The table lists the densities of states near the Fermi level of 13 crystals that contain tin, calculated with r2SCAN+rVV10 in VASP. All calculations start from structures previously relaxed with rev-vdW-DF2. The column for mean atomic mass is derived from the formula alone.

| crystal | structure | mean atomic mass (u) | DOS within 0.2 eV of the Fermi level (states/eV per atom) |
|---|---|---|---|
| SnB4C2 | R3m | 27 | 0.151 |
| Si2SnC3 | Imm2 | 35 | 0.255 |
| FeSnS3 | R3m | 54 | 0.451 |
| SnC | Imm2 | 65 | 0.249 |
| WSnS4 | P2/m | 72 | 0.260 |
| ReSnS4 | P2/m | 72 | 0.596 |
| Sn3C2 | R3m | 76 | 0.183 |
| Si3Sn2Pb2C3 | R3m | 77 | 0.289 |
| In4SnC2 | R3m | 86 | 0.278 |
| PdSnSe4 | P2/m | 90 | 0.207 |
| CdSnSe2 | P4mm | 97 | 0.149 |
| NbSnTe2Se2 | P2/m | 104 | 0.367 |
| Sn2AsI | Pmc2_1 | 110 | 0.164 |

Sorting by mean atomic mass leaves the density of states near the Fermi level without a recognizable pattern. The highest density of states near the Fermi level belongs to ReSnS4 and the lowest density of states near the Fermi level to CdSnSe2. Crystals that contain sulfur, 3 in total, average 0.436 states/eV per atom in density of states near the Fermi level. The remaining crystals average 0.229 states/eV per atom.